The table lists the mean nearest-neighbour distance and surface energy of 17 films that contain gold. All values were calculated with PET-OMAD-S in UPET.

```
crystal          crystal structure    film  mean nearest-neighbour distance (Å)  surface energy (J/m²)
BeAu(001)                    P2_13   4.7 Å                                2.305                    1.2
GaAuTeSe(11-20)                R3m   4.3 Å                                2.480                    0.1
Al4AuPd(11-20)                R-3m   6.4 Å                                2.518                    1.3
Al4CuAu(100)                  I422  12.3 Å                                2.533                    1.2
Cu2AuPdSn2(100)               I4mm   8.0 Å                                2.606                    1.0
CuAu(110)                   P4/mmm   6.1 Å                                2.644                    1.4
LiInCuAu(110)                F-43m   4.4 Å                                2.646                    0.8
Zr4AuP(101)                 P4/mcc   6.2 Å                                2.656                    1.6
CuAu3Sn4(100)                 C2/m  16.5 Å                                2.665                    1.0
CuAu2Sn3(10-10)              P-3m1  11.1 Å                                2.673                    0.7
AuSn4(001)                    Ccce   6.7 Å                                2.703                    0.6
In2AuSb3(010)                 Imm2  20.9 Å                                2.721                    0.4
In3Au2Sn(11-20)                R3m   7.0 Å                                2.807                    0.6
Ag2Au3(001)                   Immm  14.3 Å                                2.816                    1.2
BaAu5(10-10)                P6/mmm  16.0 Å                                2.829                    1.1
ZrHfAu4(100)                  C2/m  17.4 Å                                2.854                    1.6
K2Au3(100)                    Immm   7.3 Å                                2.932                    0.5
```

Compare LiInCuAu(110) with Zr4AuP(101). Their mean nearest-neighbour distance is close, at 2.646 Å and 2.656 Å. Their surface energy is clearly different, at 0.8 J/m² and 1.6 J/m². In this table, the mean nearest-neighbour distance and the surface energy show no clear relation. The mean surface energy is 0.6 J/m² for the 3 crystals that contain indium. It is 1.0 J/m² for all other crystals.